### Calculated minimum direct gaps for crystals that contain oxygen

Table of minimum direct gaps for 9 crystals that contain oxygen. The calculations were done in GPAW 26.7.0 with WC. The crystal structures were relaxed beforehand with PBEsol. The mean atomic mass doesn't depend on the calculations at all. It follows from the formula.

```
crystal            structure  mean atomic mass (u)  minimum direct gap (eV)
SiO2                      Cc                 20.03                    5.757
ScInO3              P6_3/mmc                 41.55                    2.329
PbTiO3      cubic perovskite                 60.61                    1.474
TiO2                P4_2/mnm                 26.62                    1.863
SiGeO4                C222_1                 27.45                    4.412
SiGeSn2O8                 C2                 38.84                    2.680
WPbO5                   I4mm                 67.29                    0.801
SrSnO3                  Imma                 50.87                    1.940
Ta2NbSbO10                Cm                 52.61                    2.241
```

Of all crystals in the table, SiO2 has the largest minimum direct gap (5.757 eV) and WPbO5 the smallest minimum direct gap (0.801 eV). On the whole, crystals with a higher mean atomic mass have a smaller minimum direct gap, though not every pair follows this. ScInO3 and TiO2 don't fit this. The mean atomic mass of ScInO3 is higher (41.55 u vs. 26.62 u), but its minimum direct gap of 2.329 eV is larger than the 1.863 eV of TiO2. If we group the 3 crystals that contain silicon on their own, their minimum direct gap averages 4.283 eV. The others average 1.775 eV.